For 6 crystals that contain aluminium, I calculated the maximum zone-centre phonon frequency without LO shift and longitudinal speed of sound with GFN1-xTB as implemented in tblite 0.8.0. The results are collected in the following table.

| crystal | structure | max. phonon at Γ, no LO shift (cm⁻¹) | longitudinal speed of sound (km/s) |
|---|---|---|---|
| Al3InP4 | P-43m | 360 | 6.15 |
| Al8AsP7 | Cm | 389 | 6.94 |
| Al3Ga5As4P4 | Cm | 398 | 5.07 |
| Al4GaAs4P | R3m | 419 | 5.25 |
| Al6As5P | P3m1 | 420 | 5.44 |
| AlB3AsP3 | P3m1 | 701 | 8.34 |

Within this set, the maximum zone-centre phonon frequency without LO shift and the longitudinal speed of sound vary without any evident connection. The lowest longitudinal speed of sound in this set is that of Al3Ga5As4P4 (5.07 km/s), and the highest is that of AlB3AsP3 (8.34 km/s).